### Outward shift of the neighbours and gap between filled and empty levels across sulfur vacancies in crystals that contain sulfur

For 7 sulfur vacancies in crystals that contain sulfur, we calculated the outward shift of the neighbours and gap between filled and empty levels with PBEsol in VASP, and the results are gathered in the table below.

```
crystal      crystal structure                                                                               defect  mean outward shift of neighbours (Å)  gap between filled and empty levels (eV)
ZnS                     P6_3mc  S vacancy (site 2 of 2), −1.5% biaxial strain in the (0001) plane, cell of 31 atoms                                −0.228                                       1.7
MgCd5Se3S3                  Pm                                            S vacancy (site 3 of 3), cell of 23 atoms                                −0.230                                       1.3
Cd2SeS                    P3m1                                                          S vacancy, cell of 35 atoms                                −0.232                                       1.2
Hg4SeS3                  P-43m                                                          S vacancy, cell of 31 atoms                                −0.077                                       0.5
MgZn5Te2S4                P3m1                                            S vacancy (site 2 of 4), cell of 35 atoms                                 0.002                                       0.3
ZnHgSeS                   P3m1                                                          S vacancy, cell of 35 atoms                                −0.054                                       0.1
Zr2Sn2Se3S5                 Cm                                            S vacancy (site 3 of 3), cell of 23 atoms                                 0.249                                       0.0
```

There is a general tendency for the outward shift of the neighbours to be smaller in crystals whose gap between filled and empty levels is larger. Compare the S vacancy in ZnS with the S vacancy in Cd2SeS. Although the gap between filled and empty levels of the S vacancy in ZnS (1.7 eV) is larger than that of the S vacancy in Cd2SeS (1.2 eV), the outward shift of the neighbours of the S vacancy in ZnS (−0.228 Å) is larger than that of the S vacancy in Cd2SeS (−0.232 Å). The S vacancy in Zr2Sn2Se3S5 has the largest outward shift of the neighbours of the table, 0.249 Å. At the other end is the S vacancy in Cd2SeS, with −0.232 Å.